## Shear modulus and transverse speed of sound of crystals that contain magnesium

None of the values below were measured. The shear modulus and transverse speed of sound of these 12 crystals that contain magnesium were calculated with PBE in VASP 6.6.1.

| crystal | shear modulus (GPa) | transverse speed of sound (km/s) |
|---|---|---|
| MgPb3 (P-6m2) | 8.0 | 0.940 |
| MgMnSe2 (P-4m2) | 14.9 | 1.978 |
| LiMgPd2 (Heusler) | 34.7 | 2.254 |
| LiMg2Pt (Heusler) | 34.7 | 2.351 |
| Mg3Sn (Cu3Au type) | 23.1 | 2.564 |
| Mg3Zn2CdS6 (P3m1) | 21.9 | 2.650 |
| MgOsO3 (R-3c) | 62.1 | 2.764 |
| LiMgOs2O6 (R32) | 72.2 | 2.995 |
| MgZnIn4O8 (F-43m) | 58.2 | 3.100 |
| MgSnN2 (P-4m2) | 61.5 | 3.513 |
| CaLi2MgP2O8 (P-3) | 46.4 | 3.950 |
| MgTiB4 (Immm) | 183.4 | 7.197 |

As a rule, shear modulus and transverse speed of sound rise together in this table. MgOsO3 and CaLi2MgP2O8 go against this tendency. MgOsO3 has the higher shear modulus (62.1 GPa against 46.4 GPa), yet its transverse speed of sound is lower than that of CaLi2MgP2O8: 2.764 km/s compared with 3.950 km/s.